The table below gives the maximum shift of a host atom, defect formation energy and maximum gap near the Fermi level of 7 germanium vacancies in crystals that contain oxygen, all calculated with PBEsol in Quantum ESPRESSO.

| crystal | crystal structure | defect | max. shift of a host atom (Å) | defect formation energy (eV) | max. gap near the Fermi level (eV) |
|---|---|---|---|---|---|
| PbGeO3 | cubic perovskite | Ge vacancy, cell of 39 atoms | 0.457 | 5.84 | 1.580 |
| SiGeO4 | I-4 | Ge vacancy, cell of 29 atoms | 1.000 | 9.24 | 3.266 |
| ZrGe3O8 | Pmmm | Ge vacancy (site 3 of 3), cell of 35 atoms | 0.641 | 10.60 | 1.148 |
| Mg2SiGeO6 | R3 | Ge vacancy, cell of 39 atoms | 0.332 | 10.73 | 3.776 |
| GeSnO4 | Cmmm | Ge vacancy, cell of 23 atoms | 0.241 | 11.63 | 1.400 |
| Si2GeO6 | C2 | Ge vacancy, cell of 35 atoms | 0.323 | 12.93 | 3.549 |
| TiGeO4 | F-43m | Ge vacancy, cell of 23 atoms | 0.061 | 13.35 | 3.744 |

Of all the crystals here, the Ge vacancy in SiGeO4 has the largest maximum shift of a host atom (1.000 Å) and the Ge vacancy in TiGeO4 the smallest (0.061 Å). There is a general tendency for the defect formation energy to be lower where the maximum shift of a host atom is larger. The Ge vacancy in SiGeO4 has a larger maximum shift of a host atom than the Ge vacancy in PbGeO3 (1.000 Å against 0.457 Å), but its defect formation energy, 9.24 eV, is higher than that of the Ge vacancy in PbGeO3, 5.84 eV.